### Debye temperature, mean nearest-neighbour distance, estimated Vickers hardness and Poisson's ratio of crystals of space group Cm

Consider the 16 crystals of space group Cm in the table below, whose Debye temperature, mean nearest-neighbour distance, estimated Vickers hardness and Poisson's ratio have been obtained from PET-MAD-S 1.6 calculations run in UPET 0.3.1. We should add that calculations like these do not establish that all of the crystals can be made. Some of them exist only on paper.

```
crystal,elastic Debye temperature (K),mean nearest-neighbour distance (Å),estimated Vickers hardness (GPa),Poisson's ratio
Si4GeC5,996,1.8923,25.8,0.17
B4SbAsP2,703,2.0058,18.2,0.17
AlGa5As3P2N,397,2.2511,7.6,0.24
Si7Ge4Sn,406,2.3904,6.8,0.25
AlIn4BAs5P,289,2.4086,4.9,0.29
AlGaIn2P4,359,2.4088,5.8,0.27
Al2InAsP2,376,2.4102,5.8,0.27
Al5In2SbAsP5,371,2.4207,5.6,0.27
AlGaIn3P5,342,2.4315,5.6,0.27
Si3Ge3Sn2,322,2.4537,5.5,0.26
SiGe8Sn,308,2.4557,5.5,0.25
GaIn2As2P,279,2.4653,4.8,0.28
Si3Ge5Sn4,283,2.4793,4.8,0.27
Al5In2Sb3AsP3,315,2.4937,4.9,0.27
AlInSbP,279,2.5071,4.3,0.28
In8SbAs6P,226,2.6261,3.6,0.31
```

Of all the crystals in the table, Si4GeC5 has the highest Debye temperature, 996 K, and In8SbAs6P the lowest, 226 K. If we order the crystals by estimated Vickers hardness, the Debye temperature mostly increases along the list, so a higher estimated Vickers hardness tends to come with a higher Debye temperature. AlGa5As3P2N and Si7Ge4Sn go against this tendency. AlGa5As3P2N has the higher estimated Vickers hardness (7.6 GPa against 6.8 GPa), yet its Debye temperature is lower: 397 K against 406 K. For the 9 crystals that contain indium, the Debye temperature averages 315 K, whereas the remaining crystals have a mean of 488 K.